## Crystals of space group P3m1 and their calculated elastic constant C11, density and elastic constant C44

The elastic constant C11, density and elastic constant C44 of 9 crystals of space group P3m1 were calculated with PET-OMat-S, using UPET 0.3.1, and are collected in the table.

| crystal | C11 (GPa) | density (g/cm³) | C44 (GPa) |
|---|---|---|---|
| Pb8Te3Se4S | 42.37 | 6.299 | 8.7 |
| In2Cu2Bi | 73.12 | 8.600 | 12.1 |
| Al2In4Sb3As3 | 81.48 | 4.941 | 21.2 |
| Al3BiSbP | 91.28 | 4.400 | 25.2 |
| Au7Pd2Sn3 | 126.75 | 14.226 | 4.9 |
| Al4Ni3Cu2Ir | 206.25 | 7.199 | 42.4 |
| ScGa2N3 | 270.04 | 4.916 | 45.7 |
| TiWC2 | 294.07 | 8.966 | 76.0 |
| ZrCr2MoN4 | 342.57 | 7.242 | 202.0 |

The elastic constant C11 ranges from 42.37 GPa for Pb8Te3Se4S to 342.57 GPa for ZrCr2MoN4. Across the table, elastic constant C11 and elastic constant C44 tend to increase together: crystals with a higher elastic constant C11 mostly have a higher elastic constant C44. Comparing Au7Pd2Sn3 with In2Cu2Bi gives a counterexample. The elastic constant C11 of Au7Pd2Sn3 (126.75 GPa) exceeds that of In2Cu2Bi (73.12 GPa), while the elastic constant C44 of Au7Pd2Sn3 (4.9 GPa) is lower than that of In2Cu2Bi (12.1 GPa).